Below are 17 crystals that contain zinc with their elastic constant C12, Young's modulus and elastic constant C44. I computed every value in MACE at the MACE-MPA-0 level.

```
crystal              C12 (GPa)  Young's modulus (GPa)  C44 (GPa)
ScTaZnRe (F-43m)         139.8                  174.7      82.35
Ti12Zn2TlSn (P-6m2)      126.9                   65.0      42.45
Zn8AgAu7 (Pm-3m)         112.8                   44.1      42.01
MgZn5O6 (R3)             109.0                  110.6      36.47
Zn3CdO4 (I-42m)          106.3                   91.2      52.91
Mn2ZnFeC (P4/mmm)         67.5                  223.7      79.53
ZnCr2Ni3 (P4/mmm)         63.3                  225.2     131.57
Zn2Fe3Ni5 (P4/mmm)        63.1                  183.3     108.56
V2ZnSe4 (spinel)          55.8                   56.4      24.25
Ca2Zn5Ni5 (P-3m1)         55.5                  109.5      44.38
ZnGeAsP (P3m1)            55.1                   73.5      21.77
ZnCr4FeS8 (F-43m)         51.5                   83.8      39.61
Zn4Bi3Sb (P-6m2)          45.7                   25.1      14.28
ZnHgS2 (P3m1)             44.5                   55.7      18.42
ScZn5 (P6/mmm)            41.8                  129.4      57.33
Zn2AlCuTe4 (I-42m)        36.9                   54.4      29.03
ZnAu2SnTe4 (I-42m)        36.4                   26.6      12.92
```

In this table ZnCr2Ni3 reaches the highest Young's modulus, 225.2 GPa, while Zn4Bi3Sb has the lowest Young's modulus, 25.1 GPa. Crystals with a higher Young's modulus mostly have a higher elastic constant C44 as well. Compare ZnGeAsP with Zn8AgAu7. With 73.5 GPa against 44.1 GPa, ZnGeAsP has a higher Young's modulus, yet its elastic constant C44 of 21.77 GPa is lower than the 42.01 GPa of Zn8AgAu7.